## Results for crystals of space group Cm that contain tellurium: Poisson's ratio and volume per atom

This table gives calculated values, not measured ones: the Poisson's ratio and volume per atom of 9 crystals of space group Cm that contain tellurium, obtained with SevenNet-l3i5+D3(BJ) in SevenNet. The mean atomic mass in the table follows from the formula and is not a calculated result.

| crystal | Poisson's ratio | volume per atom (Å³) | mean atomic mass (u) |
|---|---|---|---|
| Mg4ZnCdTe6 | 0.369 | 32.563 | 87 |
| Bi2Sb4Te8Se | 0.312 | 31.575 | 134 |
| Mg5Zn3TeSeS6 | 0.369 | 22.754 | 45 |
| Bi2Sb2Te5Se | 0.308 | 31.779 | 138 |
| In6Te3Se2S | 0.286 | 29.148 | 105 |
| Bi2Sb2Te5S | 0.311 | 31.022 | 133 |
| In6Te5S | 0.307 | 30.013 | 113 |
| Mg8TeSeS6 | 0.366 | 23.831 | 37 |
| MgZn4CdTe6 | 0.355 | 30.210 | 97 |

A higher mean atomic mass tends to go with a lower Poisson's ratio in this table. Bi2Sb4Te8Se departs from this tendency: its mean atomic mass is higher than that of In6Te3Se2S (134 u against 105 u), yet its Poisson's ratio is higher (0.312 against 0.286).